For 8 crystals of the WC type, density of states near the Fermi level and Fermi velocity were calculated with PW91 in Elk. The table sums up what came out. The geometries were taken as relaxed with PBEsol, a different method from the one used for these results. The average atomic mass needs no calculation of this kind, since the formula fixes it.

| crystal | mean atomic mass (u) | DOS within 0.2 eV of the Fermi level (states/eV per atom) | mean Fermi velocity (×10⁵ m/s) |
|---|---|---|---|
| MoC | 54.0 | 0.2 | 5.64 |
| MoSb | 108.9 | 0.5 | 5.34 |
| TaAl | 104.0 | 0.5 | 5.77 |
| TiAl | 37.4 | 1.2 | 2.96 |
| VAl | 39.0 | 0.7 | 3.54 |
| BP | 20.9 | 0.3 | 14.16 |
| NbAl | 59.9 | 0.7 | 4.78 |
| MoP | 63.5 | 0.4 | 6.27 |

For density of states near the Fermi level, the range runs from 0.2 states/eV per atom for MoC up to 1.2 states/eV per atom for TiAl. Sorting by Fermi velocity mostly sorts by density of states near the Fermi level in reverse: crystals with a higher Fermi velocity generally show a lower density of states near the Fermi level. The trend breaks for MoP and MoC. With 6.27 ×10⁵ m/s against 5.64 ×10⁵ m/s, the Fermi velocity of MoP is higher, while its density of states near the Fermi level of 0.4 states/eV per atom is higher than the 0.2 states/eV per atom of MoC. Taking the 4 crystals that contain aluminium as one group, their mean density of states near the Fermi level is 0.8 states/eV per atom, while the rest of the table averages 0.3 states/eV per atom.